Computed volume per atom, formation energy and minimum direct gap for crystals of space group I-4

This entry records the volume per atom, formation energy and minimum direct gap of 11 crystals of space group I-4. The values came from r2SCAN calculations run in the unnamed code.

| crystal | volume per atom (Å³) | formation energy (eV/atom) | minimum direct gap (eV) |
|---|---|---|---|
| Zr2GeSnO8 | 11.00 | -2.77 | 4.358 |
| GaPO4 | 14.87 | -2.31 | 5.839 |
| CaAlGaSe4 | 26.89 | -1.24 | 3.053 |
| LiIn2CuS4 | 21.92 | -0.90 | 1.149 |
| Ga2CdS4 | 22.85 | -0.87 | 2.724 |
| LiIn2CuSe4 | 25.34 | -0.80 | 0.819 |
| LiIn2CuTe4 | 31.67 | -0.57 | 1.014 |
| CdAgAuSiS4 | 22.06 | -0.49 | 1.055 |
| MoSnS4 | 29.02 | -0.41 | 0.275 |
| Zn2SiGeAs4 | 22.01 | -0.26 | 1.084 |
| BeCdSn2P4 | 22.54 | -0.21 | 1.180 |

Of the crystals in the table, BeCdSn2P4 had the highest formation energy (-0.21 eV/atom) and Zr2GeSnO8 the lowest formation energy (-2.77 eV/atom). Crystals with a larger minimum direct gap mostly had a lower formation energy.

One case ran the other way: BeCdSn2P4, with the larger minimum direct gap (1.180 eV against 0.819 eV for LiIn2CuSe4), had a formation energy of -0.21 eV/atom, higher than the -0.80 eV/atom of LiIn2CuSe4. The formation energy increased steadily down the group: LiIn2CuS4 -0.90 eV/atom, LiIn2CuSe4 -0.80 eV/atom, LiIn2CuTe4 -0.57 eV/atom.